Table: density and mean nearest-neighbour distance for crystals that contain hafnium

The table below lists the density and mean nearest-neighbour distance of 15 crystals that contain hafnium, which I calculated with PET-OMat-S in UPET 0.3.1. The mean atomic mass in the table is not a result of the calculations. It follows directly from the formula.

| crystal | structure | density (g/cm³) | mean nearest-neighbour distance (Å) | mean atomic mass (u) |
|---|---|---|---|---|
| Hf5CoSn3 | P6_3/mcm | 11.730 | 2.778 | 145 |
| Hf3Ge2 | P4/mbm | 11.923 | 2.709 | 136 |
| Hf3PbSe8 | Cmmm | 6.802 | 2.656 | 115 |
| YHfFe4 | F-43m | 9.150 | 2.643 | 82 |
| Hf2S | P6_3/mmc | 11.056 | 2.634 | 130 |
| HfTi2Si3 | Cmmm | 6.289 | 2.622 | 60 |
| HfNbPC | P4/mmm | 8.926 | 2.435 | 79 |
| Zr2HfC3 | P-3m1 | 8.531 | 2.339 | 66 |
| Hf5CN4 | I4/mmm | 13.472 | 2.263 | 96 |
| ZrHfMo2N4 | P-6m2 | 9.744 | 2.209 | 65 |
| SrHfO3 | Pnma | 7.525 | 2.182 | 63 |
| Hf3Ti2MoN6 | Pm | 10.416 | 2.158 | 68 |
| HfCr2WN4 | P3m1 | 11.195 | 2.101 | 65 |
| Hf4ZnCdO10 | Amm2 | 7.724 | 2.036 | 66 |
| Hf2TiSiO8 | Pm | 7.047 | 1.935 | 47 |

Of the crystals in the table, Hf5CoSn3 has the largest mean nearest-neighbour distance (2.778 Å) and Hf2TiSiO8 the smallest (1.935 Å). As a rough rule, the higher the mean atomic mass, the larger the mean nearest-neighbour distance, with some exceptions. Not every pair fits. For Hf3Ti2MoN6 and HfTi2Si3 the mean atomic mass is 68 u and 60 u, the mean nearest-neighbour distance 2.158 Å and 2.622 Å, so Hf3Ti2MoN6 has the smaller mean nearest-neighbour distance in spite of its higher mean atomic mass. Another exception I want to point out is Hf4ZnCdO10 against SrHfO3: Hf4ZnCdO10 has the higher mean atomic mass (66 u versus 63 u), but its mean nearest-neighbour distance of 2.036 Å is smaller than the 2.182 Å of SrHfO3.